For 10 crystals of space group Ima2, the band gaps were calculated with PBE, using Quantum ESPRESSO 7.5. The table collects the results. The crystal structures had been relaxed with PBEsol before these calculations. No calculation enters the mean atomic mass, which is fixed by the formula of each crystal. PBE usually underestimates band gaps compared with measurement.

| crystal | mean atomic mass (u) | band gap (eV) |
|---|---|---|
| CO2 | 14.67 | 7.1 |
| SiO2 | 20.03 | 5.7 |
| TiSiO4 | 23.32 | 3.8 |
| SnSiO4 | 35.13 | 2.5 |
| GeSnN2 | 54.84 | 0.7 |
| Cs2SiAsP | 79.96 | 1.2 |
| HfSnN2 | 81.30 | 1.6 |
| Ta3CN2 | 97.15 | 0.0 |
| Hg2TeS | 140.21 | 0.0 |
| Pb2TeS | 143.51 | 0.0 |

A mean band gap of 4.8 eV holds for the 4 crystals that contain oxygen, against 0.6 eV for the rest. As a rule, though not without exceptions, a higher mean atomic mass goes with a smaller band gap in this table. Compare HfSnN2 with GeSnN2: a higher mean atomic mass for HfSnN2 (81.30 u against 54.84 u) comes with a larger band gap (1.6 eV against 0.7 eV).